Take 9 crystals that contain hafnium. Their maximum atomic spin moment and formation energy were worked out with PBE in VASP, and that is what the table shows. We didn't calculate the mean atomic mass. You can read it off the chemical formula.

```
crystal	structure	max. spin moment of an atom (μB)	formation energy (eV/atom)	mean atomic mass (u)
Zr2Hf2Cr3Fe5	P6_3/mmc	1.87	-0.21	81.22
Hf2VSb3	Cmcm	0.00	-0.37	128.87
ZrHf2MoO8	Pmm2	1.72	-3.00	56.01
Hf2Al3Co	P6_3/mmc	0.65	-0.49	82.81
Zr5HfTi4Mn6	Amm2	1.45	-0.06	72.23
Hf2TiCrN4	P-3m1	2.28	-1.15	64.11
Hf4Co3Ni	Im-3m	0.90	-0.40	118.68
Hf2FeAgO6	R3	4.00	-2.31	61.67
HfTiMn2O6	R3	4.40	-2.54	43.22
```

If you run down the column, Zr5HfTi4Mn6 has the highest formation energy at −0.06 eV/atom, and ZrHf2MoO8 has the lowest at −3.00 eV/atom. The formation energy and the mean atomic mass go the same way on the whole, in that the higher the one, the higher the other, as a rule rather than without fail.

Compare Zr5HfTi4Mn6 with Hf4Co3Ni. The formation energy is higher for Zr5HfTi4Mn6 (−0.06 eV/atom against −0.40 eV/atom), but the mean atomic mass of Zr5HfTi4Mn6 is lower (72.23 u against 118.68 u). The mean formation energy is −2.62 eV/atom for the 3 crystals that contain oxygen and −0.45 eV/atom for all the rest. Keep in mind that the calculations say nothing about whether each crystal can be made, and some of these exist only on paper.